## Calculated density of states near the Fermi level and distance to the site's neighbours of point defects in crystals that contain niobium

The table below lists the density of states near the Fermi level and distance to the site's neighbours of 19 point defects in crystals that contain niobium, calculated with r2SCAN in the unnamed plane-wave code.

```json
[
  {"crystal": "Hf3NbC4", "crystal structure": "R-3m", "defect": "S-doped, cell of 32 atoms", "DOS within 0.4 eV of the Fermi level (states/eV per atom)": 0.2, "mean distance to neighbours (Å)": 2.467},
  {"crystal": "TaNbP2", "crystal structure": "Cm", "defect": "Hf-doped, cell of 36 atoms", "DOS within 0.4 eV of the Fermi level (states/eV per atom)": 0.2, "mean distance to neighbours (Å)": 2.578},
  {"crystal": "ZrHf3Nb4N8", "crystal structure": "P-6m2", "defect": "B-doped, cell of 32 atoms", "DOS within 0.4 eV of the Fermi level (states/eV per atom)": 0.4, "mean distance to neighbours (Å)": 2.248},
  {"crystal": "NbSiAs", "crystal structure": "P4/nmm", "defect": "Bi-doped, cell of 24 atoms", "DOS within 0.4 eV of the Fermi level (states/eV per atom)": 0.2, "mean distance to neighbours (Å)": 2.946},
  {"crystal": "Hf3Nb2C5", "crystal structure": "R-3m", "defect": "16.7% Sc", "DOS within 0.4 eV of the Fermi level (states/eV per atom)": 0.2, "mean distance to neighbours (Å)": 2.336},
  {"crystal": "TiNbGe4", "crystal structure": "F222", "defect": "25% Ta", "DOS within 0.4 eV of the Fermi level (states/eV per atom)": 0.3, "mean distance to neighbours (Å)": 2.813},
  {"crystal": "NbN", "crystal structure": "WC type", "defect": "25% Zn", "DOS within 0.4 eV of the Fermi level (states/eV per atom)": 0.4, "mean distance to neighbours (Å)": 2.254},
  {"crystal": "TaNbN2", "crystal structure": "P-6", "defect": "C-doped, cell of 36 atoms", "DOS within 0.4 eV of the Fermi level (states/eV per atom)": 0.1, "mean distance to neighbours (Å)": 2.145},
  {"crystal": "Zr2NbC2N", "crystal structure": "P-3m1", "defect": "W-doped, cell of 24 atoms", "DOS within 0.4 eV of the Fermi level (states/eV per atom)": 0.2, "mean distance to neighbours (Å)": 2.247},
  {"crystal": "TiNb3N4", "crystal structure": "Imm2", "defect": "25% C", "DOS within 0.4 eV of the Fermi level (states/eV per atom)": 0.5, "mean distance to neighbours (Å)": 2.205},
  {"crystal": "Ta3Nb5N8", "crystal structure": "Pm", "defect": "20% Pb", "DOS within 0.4 eV of the Fermi level (states/eV per atom)": 0.2, "mean distance to neighbours (Å)": 2.451},
  {"crystal": "NbSi2", "crystal structure": "P6_422", "defect": "11.1% Cr", "DOS within 0.4 eV of the Fermi level (states/eV per atom)": 0.3, "mean distance to neighbours (Å)": 2.631},
  {"crystal": "Ta6NbC7", "crystal structure": "Immm", "defect": "16.7% Hf", "DOS within 0.4 eV of the Fermi level (states/eV per atom)": 0.3, "mean distance to neighbours (Å)": 2.268},
  {"crystal": "Nb3In", "crystal structure": "Pm-3n", "defect": "Ge-doped, cell of 32 atoms", "DOS within 0.4 eV of the Fermi level (states/eV per atom)": 1.2, "mean distance to neighbours (Å)": 2.869},
  {"crystal": "Ta3Nb2N5", "crystal structure": "Amm2", "defect": "20% S", "DOS within 0.4 eV of the Fermi level (states/eV per atom)": 0.2, "mean distance to neighbours (Å)": 2.496},
  {"crystal": "Hf2TaNbC4", "crystal structure": "C2/m", "defect": "25% Y", "DOS within 0.4 eV of the Fermi level (states/eV per atom)": 0.3, "mean distance to neighbours (Å)": 2.415},
  {"crystal": "Hf2Nb3WN6", "crystal structure": "P3m1", "defect": "16.7% Ta", "DOS within 0.4 eV of the Fermi level (states/eV per atom)": 0.3, "mean distance to neighbours (Å)": 2.189},
  {"crystal": "Nb4CN", "crystal structure": "P2_1/m", "defect": "6.25% Hf", "DOS within 0.4 eV of the Fermi level (states/eV per atom)": 0.4, "mean distance to neighbours (Å)": 2.251},
  {"crystal": "Nb2CN", "crystal structure": "R-3m", "defect": "25% Ti", "DOS within 0.4 eV of the Fermi level (states/eV per atom)": 0.3, "mean distance to neighbours (Å)": 2.178}
]
```

The distance to the site's neighbours and the density of states near the Fermi level show no clear relation in this table. Among these crystals, the largest distance to the site's neighbours belongs to Bi-doped NbSiAs, at 2.946 Å, and the smallest to C-doped TaNbN2, at 2.145 Å.